# Maximum shift of a host atom and outward shift of the neighbours for a set of point defects in crystals that contain phosphorus

The table lists the maximum shift of a host atom and outward shift of the neighbours of 13 point defects in crystals that contain phosphorus, calculated with MACE-MPA-0+D3(BJ) in MACE 0.3.16.

```json
[
  {"crystal": "LaZnPO", "crystal structure": "P4/nmm", "defect": "O vacancy, −2.4% biaxial strain in the (001) plane, cell of 31 atoms", "max. shift of a host atom (Å)": 0.161, "mean outward shift of neighbours (Å)": 0.140},
  {"crystal": "Al2InP3", "crystal structure": "P3m1", "defect": "P-on-In antisite, −2.4% biaxial strain in the (0001) plane, cell of 24 atoms", "max. shift of a host atom (Å)": 0.184, "mean outward shift of neighbours (Å)": -0.148},
  {"crystal": "B2SbP", "crystal structure": "P3m1", "defect": "P-on-Sb antisite, cell of 36 atoms", "max. shift of a host atom (Å)": 0.236, "mean outward shift of neighbours (Å)": -0.226},
  {"crystal": "In4AsPN2", "crystal structure": "I-42m", "defect": "As-on-P antisite, cell of 32 atoms", "max. shift of a host atom (Å)": 0.082, "mean outward shift of neighbours (Å)": 0.080},
  {"crystal": "Al5GaSb2P4", "crystal structure": "Cm", "defect": "Sb vacancy (next to 4 Al), cell of 23 atoms", "max. shift of a host atom (Å)": 0.731, "mean outward shift of neighbours (Å)": -0.234},
  {"crystal": "LiZnP", "crystal structure": "half-Heusler", "defect": "Li vacancy, cell of 23 atoms", "max. shift of a host atom (Å)": 0.051, "mean outward shift of neighbours (Å)": -0.021},
  {"crystal": "Al5GaAs2P4", "crystal structure": "P3m1", "defect": "Al-on-As antisite (next to 4 Al), cell of 36 atoms", "max. shift of a host atom (Å)": 0.120, "mean outward shift of neighbours (Å)": 0.085},
  {"crystal": "ZnSnP2", "crystal structure": "I-42d", "defect": "Zn-on-P antisite, cell of 32 atoms", "max. shift of a host atom (Å)": 0.382, "mean outward shift of neighbours (Å)": 0.103},
  {"crystal": "Al2GaAsP2", "crystal structure": "Imm2", "defect": "Ga-on-As antisite, cell of 30 atoms", "max. shift of a host atom (Å)": 0.054, "mean outward shift of neighbours (Å)": 0.008},
  {"crystal": "In5Sb2P3", "crystal structure": "Cm", "defect": "Sb vacancy (site 2 of 2), cell of 29 atoms", "max. shift of a host atom (Å)": 0.808, "mean outward shift of neighbours (Å)": -0.625},
  {"crystal": "Ga3InB2P6", "crystal structure": "P3m1", "defect": "P vacancy (site 5 of 6), cell of 35 atoms", "max. shift of a host atom (Å)": 0.936, "mean outward shift of neighbours (Å)": 0.214},
  {"crystal": "BP", "crystal structure": "–", "defect": "P vacancy, sheet, cell of 31 atoms", "max. shift of a host atom (Å)": 0.076, "mean outward shift of neighbours (Å)": 0.076},
  {"crystal": "AlPS4", "crystal structure": "P222", "defect": "P vacancy (site 2 of 2), cell of 23 atoms", "max. shift of a host atom (Å)": 0.795, "mean outward shift of neighbours (Å)": -0.354}
]
```

With 0.214 Å, the outward shift of the neighbours of the P vacancy in Ga3InB2P6 is the largest in the table. The outward shift of the neighbours of the Sb vacancy in In5Sb2P3, -0.625 Å, is the smallest. The outward shift of the neighbours does not rise or fall with the maximum shift of a host atom in any consistent manner here. If we take only the 3 crystals that contain antimony, the mean outward shift of the neighbours is -0.362 Å. The crystals outside this group give a mean of 0.018 Å.